Point defects in crystals that contain cadmium: change in volume per atom and distance to the site's neighbours from calculation

Each of the 13 point defects in crystals that contain cadmium in this table has its change in volume per atom and distance to the site's neighbours from a PBEsol calculation run in VASP.

```
crystal,crystal structure,defect,change in volume (%),mean distance to neighbours (Å)
Cr2CdSe4,spinel,12.5% Ti,0.9,2.57
CdSnO3,C2/m,16.7% N,-0.1,2.19
CdHg2S3,P3m1,"Ag-doped, cell of 24 atoms",-1.5,2.46
Cd3HgSeS3,P3m1,8.33% In,1.2,2.59
MgZn2Cd3Te6,P3m1,"As-doped, cell of 36 atoms",-1.5,2.54
Cd6SeS5,P3m1,16.7% Ag,-2.1,2.50
MgCd4O5,C2/m,"Au-doped, cell of 30 atoms",0.7,2.35
CdS,wurtzite,25% Sb,0.4,2.80
Cd2HgTe2Se,P3m1,"Zn-doped, cell of 24 atoms",-1.7,2.60
Al2CdS4,I-4,"Ge-doped, cell of 35 atoms",1.1,2.40
CdHg2Te3,Imm2,"Zn-doped, cell of 30 atoms",-1.4,2.65
CdZnS2,P3m1,25% Sb,0.0,2.67
ZnCd3Se2S2,Pm,"8.33% In, +1.2% biaxial strain in the (001) plane",0.5,2.63
```

Knowing the change in volume per atom of a crystal here says little about its distance to the site's neighbours. At the top stands CdS with 25% Sb, whose distance to the site's neighbours of 2.80 Å is the largest in the table. At the other end lies CdSnO3 with 16.7% N, at 2.19 Å.